Results for crystals that contain manganese: volume per atom and elastic constant C33

The following table gives 6 crystals that contain manganese together with their volume per atom and elastic constant C33, as obtained from r2SCAN+rVV10 calculations run in the unnamed plane-wave code. Do not mistake the mean atomic mass for a computed property, because it comes straight from the formula of each crystal.

| crystal | structure | volume per atom (Å³) | C33 (GPa) | mean atomic mass (u) |
|---|---|---|---|---|
| Li2MnCoP2 | P-4m2 | 13.150 | 123.39 | 31.62 |
| MnNiO3 | R-3 | 9.214 | 324.66 | 32.33 |
| MnAl | P4/mmm | 13.276 | 124.59 | 40.96 |
| MnCl2 | R-3m | 22.503 | 26.10 | 41.95 |
| MnGa2S4 | P-3m1 | 20.578 | 53.12 | 46.09 |
| La2MnCdO6 | R-3 | 12.759 | 242.47 | 54.12 |

As a rule, though not without exceptions, the crystals whose elastic constant C33 is higher have a smaller volume per atom. Not every pair follows this pattern. Compare MnAl and Li2MnCoP2: MnAl has the higher elastic constant C33, 124.59 GPa to 123.39 GPa, and still its volume per atom, 13.276 Å³, is larger than the 13.150 Å³ of Li2MnCoP2. MnNiO3 stands out with the highest elastic constant C33 in the table (324.66 GPa), while the lowest elastic constant C33 belongs to MnCl2 (26.10 GPa).